Below are the estimated Vickers hardness, mean nearest-neighbour distance and elastic constant C44 of 18 crystals that contain aluminium, all calculated with PET-OMAD-S+D3(BJ) in UPET.

| crystal | structure | estimated Vickers hardness (GPa) | mean nearest-neighbour distance (Å) | C44 (GPa) |
|---|---|---|---|---|
| AlN | wurtzite | 17.95 | 1.880 | 106 |
| AlN | zinc blende | 17.43 | 1.885 | 168 |
| AlGaInN3 | P3m1 | 12.09 | 1.940 | 66 |
| Al3In5P4N4 | P3m1 | 5.27 | 2.185 | 31 |
| AlP | zinc blende | 6.44 | 2.349 | 56 |
| Al5AsP4 | R3m | 6.18 | 2.355 | 36 |
| Al5AsP4 | I-4 | 6.17 | 2.356 | 54 |
| Al5As2P3 | R3m | 5.94 | 2.365 | 34 |
| Al3SbP2 | P3m1 | 4.96 | 2.391 | 31 |
| AlIn2P3 | P3m1 | 4.96 | 2.429 | 28 |
| AlIn3P4 | P-4m2 | 4.89 | 2.460 | 44 |
| AlIn2AsP2 | P3m1 | 4.58 | 2.468 | 27 |
| Al2SbAs | P-4m2 | 4.92 | 2.505 | 43 |
| Al2SbAs | P3m1 | 4.42 | 2.505 | 25 |
| Al2GaSb2As | I-4m2 | 4.56 | 2.539 | 40 |
| Al2InSb2As | I-4m2 | 3.50 | 2.580 | 30 |
| AlGa4Sb5 | R3m | 4.00 | 2.615 | 23 |
| AlSb | wurtzite | 4.15 | 2.632 | 24 |

There is a tendency for a higher elastic constant C44 to come with a higher estimated Vickers hardness. Al2GaSb2As and AlIn2P3 go the other way. The elastic constant C44 is 40 GPa for Al2GaSb2As and 28 GPa for AlIn2P3, so higher for Al2GaSb2As, but the estimated Vickers hardness of Al2GaSb2As is lower, 4.56 GPa against 4.96 GPa. Averaged over the 4 crystals that contain nitrogen, the elastic constant C44 comes to 93 GPa. For the rest it is 35 GPa. One caveat: calculations like these can't show that every crystal here can be made, and some exist only on paper.